# Densities of states near the Fermi level for a set of crystals of two elements

We calculated the densities of states near the Fermi level of 12 crystals of two elements with LDA, using FLEUR. The results are given in the table. Structural relaxation had been done with PBEsol before these calculations. The column for mean atomic mass is derived from the formula alone.

```
crystal             mean atomic mass (u)  DOS within 0.2 eV of the Fermi level (states/eV per atom)
Al3Ni2 (P-3m1)                      39.7                                                        0.3
TiSi2 (Cmcm)                        34.7                                                        0.3
MgAg (CsCl type)                    66.1                                                        0.3
InSe (NiAs type)                    96.9                                                        0.3
Al3Os2 (I4/mmm)                     92.3                                                        0.4
NbIr3 (Cu3Au type)                 167.4                                                        0.4
YIn (CsCl type)                    101.9                                                        0.5
SiSb (WC type)                      74.9                                                        0.6
TiMo3 (Pm-3n)                       83.9                                                        0.9
MnAl (CsCl type)                    41.0                                                        1.1
SrCa (R-3m)                         63.8                                                        1.3
Fe3Ni (Cu3Au type)                  56.6                                                        1.7
```

Across the table, the density of states near the Fermi level does not predict the mean atomic mass in any clear way.